**Results for crystals of space group Amm2 that contain selenium: formation energy and minimum direct gap**

For 7 crystals of space group Amm2 that contain selenium, the formation energy and minimum direct gap were calculated with PBEsol using Quantum ESPRESSO 7.5, and the results are gathered in the following table. The column of mean atomic masses stands apart from the rest, as these values follow from the formula rather than from the calculations.

```
crystal       formation energy (eV/atom)  mean atomic mass (u)  minimum direct gap (eV)
Mg2SeSO8                           -1.77                 23.97                      3.7
Mg2CrSeO8                          -1.85                 25.63                      2.6
Cd2SeSO8                           -1.18                 38.65                      2.5
Mg2Cd2TeSeS2                       -0.85                 68.02                      1.0
MgZnCd2Se4                         -0.73                 78.80                      1.0
Zr3HfSe8                           -1.09                 90.33                      0.4
Ta3VSe10                           -0.27                 98.82                      0.2
```

Of all the crystals listed, Ta3VSe10 shows the highest formation energy (-0.27 eV/atom), while the lowest formation energy belongs to Mg2CrSeO8 (-1.85 eV/atom). Looking across the table, the formation energy is mostly higher where the mean atomic mass is higher, even if this does not hold for every pair of crystals. The comparison between Mg2CrSeO8 and Mg2SeSO8 does not fit this picture. The mean atomic mass of Mg2CrSeO8 is 25.63 u, higher than the 23.97 u of Mg2SeSO8, but the formation energy of Mg2CrSeO8 is lower, at -1.85 eV/atom compared with -1.77 eV/atom. For the 3 crystals that contain oxygen, the formation energy averages -1.60 eV/atom, whereas for the remaining crystals it averages -0.73 eV/atom.